**Calculated effective electron mass, effective hole mass and band gap for crystals that contain lutetium**

We used FLEUR with PBE to calculate the effective electron mass, effective hole mass and band gap of 11 crystals that contain lutetium. The table shows what came out. For the crystal structures we relied on a previous relaxation done with PBEsol. Unlike the other columns, the mean atomic mass is taken from the formula and not from the calculations.

```json
[
  {"crystal": "LaLuAl2O6", "structure": "R32", "electron mass (mₑ)": 1.773, "hole mass (mₑ)": 0.945, "band gap (eV)": 4.94, "mean atomic mass (u)": 46.38},
  {"crystal": "LuAl2InO6", "structure": "R3", "electron mass (mₑ)": 0.370, "hole mass (mₑ)": 2.266, "band gap (eV)": 3.04, "mean atomic mass (u)": 43.97},
  {"crystal": "Lu2ScAlO6", "structure": "P4/mmm", "electron mass (mₑ)": 0.476, "hole mass (mₑ)": 0.826, "band gap (eV)": 2.73, "mean atomic mass (u)": 51.79},
  {"crystal": "LaLuO3", "structure": "I4/mcm", "electron mass (mₑ)": 0.931, "hole mass (mₑ)": 0.826, "band gap (eV)": 2.28, "mean atomic mass (u)": 72.38},
  {"crystal": "KLuS2", "structure": "R-3m", "electron mass (mₑ)": 0.509, "hole mass (mₑ)": 0.495, "band gap (eV)": 2.23, "mean atomic mass (u)": 69.55},
  {"crystal": "RbLuS2", "structure": "R-3m", "electron mass (mₑ)": 0.494, "hole mass (mₑ)": 0.497, "band gap (eV)": 2.21, "mean atomic mass (u)": 81.14},
  {"crystal": "CsLuS2", "structure": "R-3m", "electron mass (mₑ)": 0.438, "hole mass (mₑ)": 0.505, "band gap (eV)": 1.99, "mean atomic mass (u)": 93.00},
  {"crystal": "LuBi2ClO4", "structure": "P4/mmm", "electron mass (mₑ)": 0.256, "hole mass (mₑ)": 0.870, "band gap (eV)": 1.26, "mean atomic mass (u)": 86.55},
  {"crystal": "LuAgS2", "structure": "I4_1/amd", "electron mass (mₑ)": 0.262, "hole mass (mₑ)": 0.462, "band gap (eV)": 0.72, "mean atomic mass (u)": 86.74},
  {"crystal": "Lu3InN4", "structure": "I4/mmm", "electron mass (mₑ)": 0.228, "hole mass (mₑ)": 0.302, "band gap (eV)": 0.68, "mean atomic mass (u)": 86.97},
  {"crystal": "LuTeF", "structure": "R-3m", "electron mass (mₑ)": 0.348, "hole mass (mₑ)": 0.251, "band gap (eV)": 0.31, "mean atomic mass (u)": 107.19}
]
```

When we compare the effective hole mass with the band gap, we see that a larger effective hole mass usually comes with a larger band gap. LuBi2ClO4 and KLuS2 depart from this pattern. The effective hole mass is larger for LuBi2ClO4 (0.870 mₑ) than for KLuS2 (0.495 mₑ), yet the band gap of LuBi2ClO4, at 1.26 eV, is smaller than the 2.23 eV found for KLuS2. Of all the crystals in the table, LuAl2InO6 has the largest effective hole mass (2.266 mₑ) and LuTeF the smallest (0.251 mₑ). The band gaps here come from PBE, which usually gives values smaller than measured ones.